### Calculated degree of spin polarisation near the Fermi level and density of states near the Fermi level of crystals that contain cobalt

Calculations with LDA, run in CP2K, provide the degree of spin polarisation near the Fermi level and density of states near the Fermi level of the 11 crystals that contain cobalt below. A separate method, PBEsol, supplies the relaxed crystal structures used here. The formula gives the mean atomic mass directly. It is not an outcome of the calculations.

```
crystal           mean atomic mass (u)  degree of spin polarisation (%)  DOS within 0.2 eV of the Fermi level (states/eV per atom)
CoNiSi2 (Pmm2)                      43                               20                                                      0.405
Co3Si2 (P-6m2)                      47                               31                                                      0.940
Fe4Co (I4/mmm)                      56                               12                                                      0.570
Fe2Co (Fmmm)                        57                               43                                                      0.646
MnFeCo2 (Imm2)                      57                                1                                                      0.769
CoCu (Cmmm)                         61                               68                                                      0.989
Co2As (P4/nmm)                      64                               69                                                      1.263
Co3Ge2 (P-6m2)                      64                               43                                                      1.036
Co3Ag (Pmmm)                        71                               72                                                      1.091
CoAg (NiAs type)                    83                               75                                                      1.183
Co2CuAg3 (P2/m)                     84                               68                                                      0.902
```

CoAg shows the highest degree of spin polarisation near the Fermi level in the table, at 75 %, while MnFeCo2 shows the lowest degree of spin polarisation near the Fermi level, at 1 %. As a rule, the degree of spin polarisation near the Fermi level is higher where the density of states near the Fermi level is higher, with some exceptions. Against the trend, the degree of spin polarisation near the Fermi level of MnFeCo2 is lower than that of CoNiSi2, 1 % against 20 %, although its density of states near the Fermi level is higher, 0.769 states/eV per atom against 0.405 states/eV per atom. The 3 crystals that contain iron have a mean degree of spin polarisation near the Fermi level of 19 %, the others a mean of 56 %.